Calculated volume per atom, density and formation energy of crystals that contain molybdenum

The volume per atom, density and formation energy of 6 crystals that contain molybdenum were calculated with GPAW at the LDA level and are collected in the table.

```
crystal,structure,volume per atom (Å³),density (g/cm³),formation energy (eV/atom)
TiFe8WMo2,P3m1,11.398,10.57,-0.21
MoSi2,I4/mmm,13.083,6.44,-0.58
AgMo3,Pm-3n,15.100,10.88,0.33
AlMo6Sn,Pm-3,15.252,9.82,-0.12
Nb3AlRhMo3,Pmm2,15.438,9.36,-0.19
Mo2SeS3,P-3m1,17.517,5.80,-1.01
```

Of these crystals, AgMo3 has the highest density, at 10.88 g/cm³, whilst Mo2SeS3 has the lowest density, at 5.80 g/cm³. On the whole, the density is higher where the formation energy is higher. Not every pair fits. AlMo6Sn has a formation energy of −0.12 eV/atom and TiFe8WMo2 one of −0.21 eV/atom, yet the density of AlMo6Sn (9.82 g/cm³) is lower than that of TiFe8WMo2 (10.57 g/cm³).